# Calculated maximum shift of a host atom, defect formation energy, density of states near the Fermi level and outward shift of the neighbours of tantalum vacancies in crystals that contain tungsten

What follows is a table of 6 tantalum vacancies in crystals that contain tungsten together with their maximum shift of a host atom, defect formation energy, density of states near the Fermi level and outward shift of the neighbours, each value calculated with PBE in the unnamed code.

| crystal | crystal structure | defect | max. shift of a host atom (Å) | defect formation energy (eV) | DOS within 0.4 eV of the Fermi level (states/eV per atom) | mean outward shift of neighbours (Å) |
|---|---|---|---|---|---|---|
| TaWO4 | P-42_1m | Ta vacancy, cell of 23 atoms | 0.36 | 2.678 | 0.409 | 0.119 |
| TaW2N3 | P-6m2 | Ta vacancy, cell of 23 atoms | 0.10 | 0.005 | 0.316 | 0.077 |
| TaWN2 | Imm2 | Ta vacancy, cell of 31 atoms | 0.12 | 0.285 | 0.261 | 0.057 |
| TaW2Mo2N5 | P-6m2 | Ta vacancy, cell of 39 atoms | 0.12 | 1.242 | 0.483 | 0.057 |
| TaW2 | Fmmm | Ta vacancy, −1.2% biaxial strain in the (001) plane, cell of 35 atoms | 0.12 | 3.639 | 0.555 | -0.037 |
| TaW | Cmmm | Ta vacancy, cell of 31 atoms | 0.10 | 3.493 | 0.740 | -0.079 |

Of the crystals in the table, the Ta vacancy in TaWO4 has the largest outward shift of the neighbours, at 0.119 Å, and the Ta vacancy in TaW the smallest outward shift of the neighbours, at -0.079 Å. As a broad tendency, the crystals with a higher density of states near the Fermi level are the ones with a smaller outward shift of the neighbours, though not in every case. A counterexample appears with the Ta vacancy in TaWO4 and the Ta vacancy in TaWN2: with 0.409 states/eV per atom against 0.261 states/eV per atom, the Ta vacancy in TaWO4 has the higher density of states near the Fermi level, and still its outward shift of the neighbours is larger, at 0.119 Å compared with 0.057 Å. A mean outward shift of the neighbours of 0.064 Å is found for the 3 crystals that contain nitrogen, and one of 0.001 Å for the remaining crystals. The workflow considers neutral defects only, with energies for atoms taken from or given to the pure elements.